**Calculated minimum optical phonon frequency and Young's modulus of crystals of three elements**

The table below collects the minimum optical phonon frequency and Young's modulus of 7 crystals of three elements, all of which were calculated with PET-OMat-S in UPET.

```
crystal,structure,min. optical phonon at Γ (cm⁻¹),Young's modulus (GPa)
ScVSi2,Pmn2_1,157,205.5
Nb4AsP3,C2,143,252.5
Al5Co2Ir3,C2/m,117,238.9
NbRu2Mo,P4mm,106,153.6
Sr2ZnP2,Ibam,76,65.0
AuPd2Sn,P4/mmm,74,82.3
Si7Ge8C,Cm,62,128.0
```

The highest minimum optical phonon frequency in the table is found for ScVSi2, namely 157 cm⁻¹, and the lowest for Si7Ge8C, namely 62 cm⁻¹. In most cases, a crystal whose minimum optical phonon frequency is higher than that of another also has the higher Young's modulus of the two, though some pairs depart from this pattern. The comparison between Sr2ZnP2 and Si7Ge8C does not fit this picture. The minimum optical phonon frequency of Sr2ZnP2 is 76 cm⁻¹, higher than the 62 cm⁻¹ of Si7Ge8C, but the Young's modulus of Sr2ZnP2 is lower, at 65.0 GPa compared with 128.0 GPa.